**Maximum shift of a host atom and defect formation energy of lithium interstitials in crystals that contain sulfur**

Calculations with PBEsol in the unnamed plane-wave code supply the maximum shift of a host atom and defect formation energy of 7 lithium interstitials in crystals that contain sulfur, which the following table sets side by side.

```
crystal     crystal structure                                                                     defect  max. shift of a host atom (Å)  defect formation energy (eV)
SrSO3                  P2_1/m                                          Li interstitial, cell of 31 atoms                          0.254                           1.5
LiHS                     Ama2                                          Li interstitial, cell of 49 atoms                          0.611                           0.7
Ga4CdBi4S                  Cm                                          Li interstitial, cell of 31 atoms                          0.092                          −0.6
ZnCd5Se3S3               P3m1                                          Li interstitial, cell of 49 atoms                          0.128                          −0.4
ZnCuS2                   P3m1  Li interstitial, +2% biaxial strain in the (0001) plane, cell of 37 atoms                          0.116                          −2.2
BaAl2Se2S2               Cccm                                          Li interstitial, cell of 43 atoms                          0.169                           0.7
Cd5Te2SeS2                R3m                                          Li interstitial, cell of 31 atoms                          0.168                          −0.5
```

The highest defect formation energy belongs to the Li interstitial in SrSO3 (1.5 eV) and the lowest to the Li interstitial in ZnCuS2 (−2.2 eV). Crystals with a higher defect formation energy mostly have a larger maximum shift of a host atom as well. The trend does not hold for the Li interstitial in SrSO3 and the Li interstitial in LiHS. The defect formation energy of the Li interstitial in SrSO3 (1.5 eV) exceeds that of the Li interstitial in LiHS (0.7 eV), while the maximum shift of a host atom of the Li interstitial in SrSO3 (0.254 Å) is smaller than the 0.611 Å of the Li interstitial in LiHS. Each defect is neutral, and its energy describes the exchange of atoms with the pure elements.